## Density of states near the Fermi level and lattice parameter a for a set of crystals of the NiAs type

This table collects density of states near the Fermi level and lattice parameter a for 14 crystals of the NiAs type, each calculated with AM05 in SIESTA.

```
crystal  DOS within 0.2 eV of the Fermi level (states/eV per atom)  a (Å)
PtSb                                                         0.445   4.21
SiGe                                                         0.357   3.77
CoP                                                          0.545   3.33
CoSb                                                         0.678   3.84
NiAs                                                         0.588   3.61
CdSe                                                         0.050   4.01
NiBi                                                         0.666   4.14
MnBi                                                         0.491   4.23
CoAs                                                         0.665   3.52
InSn                                                         0.533   4.54
AuSn                                                         0.330   4.35
NiSb                                                         0.534   3.93
NiP                                                          0.419   3.40
NbN                                                          0.300   2.91
```

Lattice parameter a does not follow density of states near the Fermi level in any clear way here. Along the series CoP 3.33 Å, CoAs 3.52 Å, CoSb 3.84 Å, where one element moves down its group, the lattice parameter a rises at each step.